# Computed formation energy and band gap across crystals that contain magnesium

For 13 crystals that contain magnesium, we calculated the formation energy and band gap using rSCAN as implemented in VASP, and the results are collected here.

```
crystal         structure  formation energy (eV/atom)  band gap (eV)
MgZnW2O8               P2                      −2.409          3.415
Mg3SeS2              P3m1                      −1.589          3.381
MgSe             wurtzite                      −1.477          3.304
MgSe            rock salt                      −1.457          2.397
MgZnSeS              P3m1                      −1.214          2.490
MgScAu2           Heusler                      −0.788          0.000
MgScAg2           Heusler                      −0.278          0.000
Mg3Sb          Cu3Au type                      −0.191          0.000
LaMg2         cubic Laves                      −0.153          0.000
Mg3P           Cu3Au type                      −0.151          0.000
Mg2GaTl             F-43m                       0.096          0.000
MgSnSeC               R3m                       0.305          0.000
Mg2Sc2GaInC4        I-42m                       0.373          0.794
```

In this set, the formation energy spans −2.409 eV/atom (MgZnW2O8) to 0.373 eV/atom (Mg2Sc2GaInC4). Crystals with a higher formation energy tend to have a smaller band gap. Mg2Sc2GaInC4 and MgScAu2 go against this trend: Mg2Sc2GaInC4 has the higher formation energy of the two (0.373 eV/atom against −0.788 eV/atom), yet its band gap is larger (0.794 eV against 0.000 eV).